### Sulfur-doped crystals: computed maximum gap near the Fermi level, distance to the site's neighbours and change in volume per atom

For 8 sulfur-doped crystals, maximum gap near the Fermi level, distance to the site's neighbours and change in volume per atom were calculated with PBE in VASP. The table sums up what came out.

```
crystal,crystal structure,defect,max. gap near the Fermi level (eV),mean distance to neighbours (Å),change in volume (%)
Al5SbAs4,R3m,"S-doped, cell of 30 atoms",0.22,2.50,-0.208
Al3GaSb2P2,P-4m2,"S-doped, cell of 32 atoms",0.56,2.49,0.006
BAs,wurtzite,"S-doped, cell of 36 atoms",0.93,2.03,-0.789
Na3BrO,Pm-3m,"S-doped, cell of 40 atoms",2.03,3.13,-0.869
LaClO,P4/nmm,"S-doped, cell of 24 atoms",3.07,3.49,0.458
CaCuF4,I4/mcm,"S-doped, cell of 24 atoms",3.25,2.14,4.233
CsCl,rock salt,"S-doped, cell of 32 atoms",3.60,3.57,0.310
AlN,rock salt,"S-doped, cell of 54 atoms",3.63,2.24,3.774
```

There is no obvious pattern connecting distance to the site's neighbours with maximum gap near the Fermi level in the table. For distance to the site's neighbours, the range runs from 2.03 Å for S-doped BAs up to 3.57 Å for S-doped CsCl.